Below are bulk modulus and elastic constant C44 of 9 crystals that contain aluminium. None of the values is measured. They were computed in SIESTA 5.4.2 with AM05.

```
crystal                bulk modulus (GPa)  C44 (GPa)
AlGaIn2Sb4 (P-42m)                     40       30.4
LiAlGe (half-Heusler)                  60       58.3
AlP (zinc blende)                      84       59.4
AlRh (CsCl type)                      212      123.8
AlCo (CsCl type)                      195      155.0
ZnAl4Cu (I422)                        101       46.7
GaAlSb2 (P-4m2)                        52       39.5
AlGaSbAs (P3m1)                        60       28.4
LiAlSn (half-Heusler)                  46       41.7
```

No crystal here exceeds AlRh in bulk modulus, at 212 GPa. None falls below AlGaIn2Sb4, at 40 GPa. The trend is positive. A higher bulk modulus usually comes with a higher elastic constant C44. AlGaSbAs and LiAlSn form an exception. AlGaSbAs has a higher bulk modulus (60 GPa against 46 GPa). Its elastic constant C44 is lower all the same (28.4 GPa against 41.7 GPa). A mean bulk modulus of 51 GPa holds for the 3 crystals that contain gallium. The remaining ones average 116 GPa.